## Calculated degree of spin polarisation near the Fermi level and density of states near the Fermi level of crystals of three elements

Using SIESTA 5.4.2 with optB88-vdW, the degree of spin polarisation near the Fermi level and density of states near the Fermi level were calculated for 11 crystals of three elements, and the table below gives the values. Before these calculations, all structures were relaxed with PBEsol.

| crystal | degree of spin polarisation (%) | DOS within 0.2 eV of the Fermi level (states/eV per atom) |
|---|---|---|
| TiRuO4 (Cmmm) | 36.4 | 0.59 |
| FeCoNi (P3m1) | 64.2 | 1.24 |
| CoNiPd (P3m1) | 72.5 | 1.20 |
| TiVO4 (Cmmm) | 99.0 | 0.47 |
| Fe3ReN (Pm-3m) | 47.6 | 1.34 |
| TiTaO4 (Cmmm) | 44.9 | 0.52 |
| Ti3CrN4 (C2/m) | 28.4 | 0.37 |
| Mg4VN4 (P-43m) | 100.0 | 0.32 |
| CoNi2Cu2 (I4/mmm) | 52.7 | 0.73 |
| Mn3FeTe4 (P-3m1) | 6.9 | 0.75 |
| CoRuSi2 (P2_1) | 11.2 | 0.63 |

Mg4VN4 has the highest degree of spin polarisation near the Fermi level in the table, 100.0 %, and Mn3FeTe4 the lowest degree of spin polarisation near the Fermi level, 6.9 %. No clear relation between degree of spin polarisation near the Fermi level and density of states near the Fermi level appears in this table.